Computed lattice parameter a and band gap of crystals of space group I-42m that contain sulfur

For each of 13 crystals of space group I-42m that contain sulfur, the table gives the lattice parameter a and band gap as calculated with PBEsol in VASP.

```
crystal    a (Å)  band gap (eV)
BaSrPb2S6   6.93          0.000
Pt4TeS3     5.06          0.248
Hf3TiS8     6.08          0.623
Zn2InCuS4   5.42          0.797
Zr3HfS8     6.17          0.823
ZrZnCu2S4   5.43          1.058
Mg2GaAuS4   5.64          1.417
K2CdSiS4    5.52          1.495
Mg2GaCuS4   5.46          1.612
Li2ZnSnS4   5.39          1.766
Mg2GaAgS4   5.68          2.059
Li3SbS4     5.63          2.132
KMg2InS4    6.55          2.287
```

At the top of the lattice parameter a range is BaSrPb2S6 with 6.93 Å, and at the bottom is Pt4TeS3 with 5.06 Å. The lattice parameter a does not follow the band gap in any clear way here. For the crystals that contain zinc, 3 in all, the mean lattice parameter a comes to 5.41 Å, against 5.87 Å for the remaining ones.